# Computed values of Poisson's ratio, mean nearest-neighbour distance and band gap for crystals of space group R-3m

For 9 crystals of space group R-3m, the Poisson's ratio, mean nearest-neighbour distance and band gap were calculated with rev-vdW-DF2 using VASP. The results are collected in the following table.

| crystal | Poisson's ratio | mean nearest-neighbour distance (Å) | band gap (eV) |
|---|---|---|---|
| SnPbI4 | 0.285 | 3.23 | 1.86 |
| Sb2Te3 | 0.242 | 3.06 | 0.00 |
| Bi2Te2S | 0.244 | 3.03 | 0.17 |
| P2Te2Se | 0.230 | 2.72 | 0.23 |
| MnBr2 | 0.281 | 2.68 | 1.21 |
| CdCl2 | 0.295 | 2.66 | 3.27 |
| FeCl2 | 0.281 | 2.45 | 0.00 |
| AsP3 | 0.200 | 2.33 | 0.00 |
| C | 0.206 | 1.42 | 0.00 |

There is a general tendency for the band gap to be larger in crystals whose Poisson's ratio is higher. Comparing FeCl2 with P2Te2Se gives a counterexample. The Poisson's ratio is higher for FeCl2 (0.281 against 0.230), while the band gap is smaller (0.00 eV against 0.23 eV).